# Calculated bulk modulus and elastic constant C11 of crystals of space group P3m1

For this exercise I calculated the bulk modulus and elastic constant C11 of 12 crystals of space group P3m1 with PET-OMat-S, running UPET, and collected the results in the table below. The mean atomic mass column is taken from the formula, not from the calculations. These results do not show that every crystal here can be made, and a few exist only on paper.

\begin{tabular}{lrrr}
\hline
crystal & mean atomic mass (u) & bulk modulus (GPa) & C11 (GPa) \\
\hline
AlBPN & 20.69 & 154.6 & 334 \\
Fe3Ni2Pt & 80.00 & 179.4 & 311 \\
Fe2Co2NiPd & 65.78 & 112.8 & 222 \\
VWN2 & 65.70 & 351.7 & 638 \\
HfCrWN3 & 76.06 & 249.7 & 390 \\
Si2C & 22.73 & 130.1 & 206 \\
Cd6TeSe4S & 95.83 & 43.4 & 68 \\
CuAuI2 & 128.58 & 35.3 & 45 \\
Ga5In3N8 & 50.32 & 142.3 & 252 \\
HfTi2W3N6 & 75.82 & 309.5 & 507 \\
Ga2InBiAs2 & 102.18 & 41.5 & 59 \\
Ta3Nb5P8 & 78.45 & 189.8 & 274 \\
\hline
\end{tabular}

The highest bulk modulus in the table belongs to VWN2 (351.7 GPa), the lowest to CuAuI2 (35.3 GPa). Crystals with a higher bulk modulus mostly have a higher elastic constant C11 as well. There are exceptions, such as Ta3Nb5P8 and AlBPN: Ta3Nb5P8 has the higher bulk modulus (189.8 GPa against 154.6 GPa), yet its elastic constant C11 is lower (274 GPa against 334 GPa).